# Table of elastic constant C44, Poisson's ratio and elastic constant C33, crystals of two elements

Calculations with EAM in LAMMPS 22 Jul 2025 were carried out for 9 crystals of two elements. The table gives the resulting elastic constant C44, Poisson's ratio and elastic constant C33.

| crystal | structure | C44 (GPa) | Poisson's ratio | C33 (GPa) |
|---|---|---|---|---|
| Al2Pb | CdI2 type | 13.3 | 0.41 | 76.78 |
| Ag4Pt | R-3m | 29.9 | 0.36 | 162.64 |
| CuAg | WC type | 30.3 | 0.37 | 175.56 |
| CoCu2 | CdI2 type | 46.1 | 0.32 | 244.95 |
| Ni2Pd | CdI2 type | 47.1 | 0.34 | 248.41 |
| NiPd | P4/nmm | 79.8 | 0.35 | 187.41 |
| Ta3Mo | P4/mmm | 93.4 | 0.33 | 273.50 |
| Ta2Mo3 | I4/mmm | 101.3 | 0.32 | 349.71 |
| TiMo8 | I4/mmm | 109.3 | 0.30 | 408.95 |

- In most cases, a crystal with a higher Poisson's ratio has a lower elastic constant C33.
- The tendency does not hold for Ta3Mo and CoCu2. Although the Poisson's ratio of Ta3Mo is higher (0.33, compared with 0.32), its elastic constant C33 of 273.50 GPa is higher than the 244.95 GPa of CoCu2.
- Of the crystals in the table, Al2Pb has the highest Poisson's ratio (0.41) and TiMo8 the lowest (0.30).
- Of the crystals in the table, 3 contain molybdenum. Their mean Poisson's ratio is 0.32, while that of the other crystals is 0.36.